What follows are the calculated maximum gap near the Fermi level and maximum atomic spin moment of 7 point defects in crystals that contain zinc. The method was PBEsol, and the program was GPAW.

```
crystal     crystal structure                      defect  max. gap near the Fermi level (eV)  max. spin moment of an atom (μB)
MgZn3O4                    Pm                     12.5% N                                 0.9                              0.19
MgZn5O6                  P3m1                     5.56% N                                 0.9                              0.22
ZnCl2                   I-42d  Au-doped, cell of 30 atoms                                 2.0                              0.41
ZnSe              zinc blende  Ga-doped, cell of 32 atoms                                 1.0                              0.17
MgZnCdO3                   Cm                    16.7% Ag                                 0.4                              0.31
MgZnO2                   P3m1                    12.5% Cu                                 0.8                              0.57
KZn2BCl2O3                R32   S-doped, cell of 36 atoms                                 3.2                              0.42
```

The maximum gap near the Fermi level and the maximum atomic spin moment do not follow each other in any obvious way. Split the table in two. The 4 crystals that contain magnesium average 0.8 eV in maximum gap near the Fermi level, and the remaining ones average 2.1 eV.